**Overview of the effective electron mass and minimum direct gap of crystals of four elements**

The table below lists the effective electron mass and minimum direct gap of 11 crystals of four elements, which I calculated with PBEsol in CP2K. The structures used here are those obtained from an earlier relaxation with LDA.

<table>
<tr><th>crystal</th><th>structure</th><th>electron mass (mₑ)</th><th>minimum direct gap (eV)</th></tr>
<tr><td>Ga2Cu2Se3S</td><td>C2</td><td>0.050</td><td>0.3</td></tr>
<tr><td>ZrSiGe2O6</td><td>P4/mmm</td><td>0.211</td><td>1.2</td></tr>
<tr><td>ZrTiGe2O6</td><td>P4/mmm</td><td>0.249</td><td>1.5</td></tr>
<tr><td>ScZnInO4</td><td>R3m</td><td>0.259</td><td>1.8</td></tr>
<tr><td>BaSr2Zn3O6</td><td>C2</td><td>0.355</td><td>2.3</td></tr>
<tr><td>Ba2TiSnO6</td><td>P4/mmm</td><td>0.383</td><td>3.0</td></tr>
<tr><td>RbKH4N2</td><td>Pm</td><td>0.401</td><td>2.3</td></tr>
<tr><td>KNaH4N2</td><td>Pm</td><td>0.407</td><td>2.0</td></tr>
<tr><td>Rb4Ca3CdCl12</td><td>Im-3m</td><td>0.453</td><td>4.5</td></tr>
<tr><td>VInPb2O6</td><td>Amm2</td><td>1.220</td><td>2.3</td></tr>
<tr><td>ScVPb2O6</td><td>Amm2</td><td>1.415</td><td>2.0</td></tr>
</table>

Crystals with a larger minimum direct gap tend to have a larger effective electron mass as well, although the trend is not without exceptions. This does not hold for Ba2TiSnO6 and ScVPb2O6. Although the minimum direct gap of Ba2TiSnO6 is larger (3.0 eV compared with 2.0 eV), its effective electron mass of 0.383 mₑ is smaller than the 1.415 mₑ of ScVPb2O6. I obtain the largest minimum direct gap for Rb4Ca3CdCl12, with 4.5 eV, and the smallest for Ga2Cu2Se3S, with 0.3 eV.